For 10 films with (010) faces we ran PBEsol calculations in VASP 6.6.1. The table shows the resulting surface energy, density of states near the Fermi level and mean nearest-neighbour distance.

```
crystal        crystal structure    film  surface energy (J/m²)  DOS within 0.2 eV of the Fermi level (states/eV per atom)  mean nearest-neighbour distance (Å)
NbW(010)                    Cmmm   6.8 Å                    3.1                                                        1.0                                 2.73
Nb2SnS(010)                 Imm2   3.5 Å                    1.6                                                        1.0                                 2.54
YZrPt2(010)                 Amm2   5.3 Å                    1.7                                                        0.8                                 2.73
TaWSi(010)                  Ima2  12.0 Å                    3.2                                                        0.7                                 2.53
Pd7Se2(010)               P2_1/c  10.7 Å                    1.3                                                        0.6                                 2.41
Ba2Si3Ge(010)               Imm2   7.1 Å                    0.8                                                        0.5                                 2.67
ZrTiN2(010)                 Pmmn   8.8 Å                    1.5                                                        0.4                                 2.11
HfSi(010)                   Pnma   5.6 Å                    2.1                                                        0.4                                 2.52
Ta2MoCN2(010)               Amm2  18.2 Å                    3.6                                                        0.4                                 2.04
AuSe(010)                   C2/m   3.8 Å                    0.6                                                        0.2                                 2.42
```

On the whole, a larger mean nearest-neighbour distance goes with a higher density of states near the Fermi level in this table. Expect some exceptions. Not every pair follows this. For Ba2Si3Ge(010) the mean nearest-neighbour distance is 2.67 Å and the density of states near the Fermi level is 0.5 states/eV per atom. For TaWSi(010) they are 2.53 Å and 0.7 states/eV per atom. So the larger mean nearest-neighbour distance here comes with the lower density of states near the Fermi level. Nb2SnS(010) and HfSi(010) almost match in mean nearest-neighbour distance, at 2.54 Å and 2.52 Å, but differ clearly in density of states near the Fermi level, at 1.0 states/eV per atom and 0.4 states/eV per atom.